## Calculated minimum direct gaps of crystals of three elements

The following minimum direct gaps of 12 crystals of three elements come from calculations I ran in the unnamed plane-wave code with HSEsol. All structures used here had first been relaxed with PBE. The mean atomic mass column comes from the formula alone, not from the calculations.

| crystal | mean atomic mass (u) | minimum direct gap (eV) |
|---|---|---|
| InPO3 (R32) | 38.76 | 1.9 |
| Cs2SnBr6 (Fm-3m) | 95.99 | 2.4 |
| TiSiO4 (P-42_1m) | 23.32 | 3.2 |
| Sc2HgS4 (P-42m) | 59.82 | 2.5 |
| Si5GeN8 (Pm) | 23.22 | 5.5 |
| Si3Ge3N8 (P-6) | 29.59 | 4.4 |
| Ba3Zr2S7 (I4/mmm) | 68.24 | 1.5 |
| NiSbO3 (R3) | 45.69 | 2.8 |
| ZrSiO4 (P-42_1m) | 30.55 | 4.3 |
| LuAlO3 (R32) | 49.99 | 5.9 |
| ScPO4 (I-4) | 23.32 | 6.8 |
| Zr3HfSe8 (I-42m) | 90.33 | 1.4 |

I find the largest value of minimum direct gap for ScPO4, 6.8 eV, and the smallest for Zr3HfSe8, 1.4 eV. I see a general tendency for the mean atomic mass to decrease as the minimum direct gap increases. LuAlO3 goes against this. Its minimum direct gap is larger than that of TiSiO4 (5.9 eV against 3.2 eV), yet its mean atomic mass is higher (49.99 u against 23.32 u).